This table collects calculated values of formation energy and volume per atom for 11 crystals of space group I-4m2. The calculations used PET-MAD-S 1.6+D3(BJ) as implemented in UPET 0.3.1.

```
crystal      formation energy (eV/atom)  volume per atom (Å³)
Ga3In2N5                         -0.448                  12.8
Ga3In2P5                         -0.431                  22.0
TiSi4Sn3S16                      -0.702                  23.1
Ga3In2As5                        -0.393                  24.6
Cd7Se2S5                         -0.818                  25.9
Au2BrCl                          -0.267                  26.0
In3As2P                          -0.361                  27.1
In5SbAs4                         -0.324                  29.2
Mg3Te2Se                         -1.183                  30.5
Mg5Te4S                          -1.168                  30.6
Ga3In2Sb5                        -0.194                  30.8
```

The volume per atom is largest for Ga3In2Sb5 (30.8 Å³). It is smallest for Ga3In2N5 (12.8 Å³). The volume per atom does not follow the formation energy in any evident way. The 4 crystals that contain gallium have a mean volume per atom of 22.6 Å³. The others average 27.5 Å³.